For 6 crystals with the rock-salt structure, the Fermi velocity and density of states near the Fermi level were calculated with WC in PySCF and are given in the table. All crystal structures had previously been relaxed using PBE. The mean atomic mass is given by the composition and needs no calculation.

```
crystal  mean atomic mass (u)  mean Fermi velocity (×10⁵ m/s)  DOS within 0.2 eV of the Fermi level (states/eV per atom)
HoTe                      146                           0.415                                                       7.21
TmN                        91                           0.953                                                       2.31
TbS                        95                           2.969                                                       1.61
SiSn                       73                          12.979                                                       0.53
HoS                        98                           8.134                                                       0.48
NbN                        53                           8.495                                                       0.46
```

SiSn has the highest Fermi velocity in the set, 12.979 ×10⁵ m/s, while HoTe has the lowest Fermi velocity, 0.415 ×10⁵ m/s. A higher Fermi velocity mostly goes with a lower density of states near the Fermi level in this table. SiSn has a higher Fermi velocity than HoS, 12.979 ×10⁵ m/s against 8.134 ×10⁵ m/s. Its density of states near the Fermi level is nevertheless higher, 0.53 states/eV per atom against 0.48 states/eV per atom.